Using GPAW 26.7.0, the ionisation energy, band gap and electron affinity of 6 films with (001) faces were calculated with PBE+D3. The results are set out in the table below. All structures had first been relaxed with PBEsol, and the calculations were then done on them.

```
crystal	crystal structure	film	ionisation energy (eV)	band gap (eV)	electron affinity (eV)
BeO(001)	P4_2/mnm	4.0 Å	6.685	4.79	1.9
Na5Br2Cl3(001)	C2/m	12.8 Å	6.576	4.54	2.0
NaBr(001)	rock salt	14.8 Å	6.346	4.28	2.1
TeO2(001)	P4_32_12	9.3 Å	5.260	2.44	2.8
SiO2(001)	P4_12_12	7.0 Å	7.788	3.95	3.8
BiAsO4(001)	I4_1/a	11.6 Å	6.870	2.49	4.4
```

As a rule, though not always, the crystals whose electron affinity is larger are those whose band gap is smaller. The tendency has exceptions. One is SiO2(001), which has a larger electron affinity than TeO2(001) (3.8 eV against 2.8 eV) but a band gap of 3.95 eV, larger than the 2.44 eV of TeO2(001).